**Germanium-doped crystals that contain silicon compared by distance to the site's neighbours, density of states near the Fermi level, change in volume per atom and substitution energy**

Below are the distance to the site's neighbours, density of states near the Fermi level, change in volume per atom and substitution energy of 9 germanium-doped crystals that contain silicon. Each value was computed with r2SCAN in the unnamed code.

```
crystal   crystal structure                                                             defect  mean distance to neighbours (Å)  DOS within 0.4 eV of the Fermi level (states/eV per atom)  change in volume (%)  substitution energy (eV)
Mg2Pd3Si               R-3m                                         Ge-doped, cell of 24 atoms                             2.51                                                      0.243                 0.889                      0.36
W2Mo3Si3               Ibam                                         Ge-doped, cell of 32 atoms                             2.59                                                      0.553                 0.547                      1.12
ZrSi2                  Fddd                                         Ge-doped, cell of 36 atoms                             3.00                                                      0.324                 0.354                      0.05
HfNi2Si2             I4/mmm                                         Ge-doped, cell of 45 atoms                             2.31                                                      0.508                 0.449                      0.75
Ta2Si                  Ibam  Ge-doped, −1% biaxial strain in the (100) plane, cell of 24 atoms                             2.62                                                      0.521                 0.353                      0.92
Sr3LaSi8                R32                                         Ge-doped, cell of 24 atoms                             2.46                                                      0.325                 0.613                     −0.09
HfTi3Si8               C222                                         Ge-doped, cell of 36 atoms                             2.72                                                      0.340                 0.515                      0.25
Mo5Si3               I4/mcm                                         Ge-doped, cell of 48 atoms                             2.59                                                      0.611                 0.363                      0.99
HfTiSi2              Pmn2_1                                         Ge-doped, cell of 32 atoms                             2.66                                                      0.318                 0.454                      0.37
```

Crystals with a higher substitution energy tend to have a higher density of states near the Fermi level. Compare Ge-doped Mg2Pd3Si (substitution energy 0.36 eV, density of states near the Fermi level 0.243 states/eV per atom) with Ge-doped Sr3LaSi8 (substitution energy −0.09 eV, density of states near the Fermi level 0.325 states/eV per atom). The substitution energy is higher for Ge-doped Mg2Pd3Si, but the density of states near the Fermi level is lower, contrary to the tendency. In the same way, the density of states near the Fermi level of Ge-doped HfTiSi2 (0.318 states/eV per atom) is lower than that of Ge-doped HfTi3Si8 (0.340 states/eV per atom), even though Ge-doped HfTiSi2 has the higher substitution energy of the two (0.37 eV and 0.25 eV respectively). Of the crystals listed, Ge-doped W2Mo3Si3 has the highest substitution energy, 1.12 eV, and Ge-doped Sr3LaSi8 has the lowest, −0.09 eV.

All defects considered are neutral. Their energies are given for atoms exchanged with the pure elements.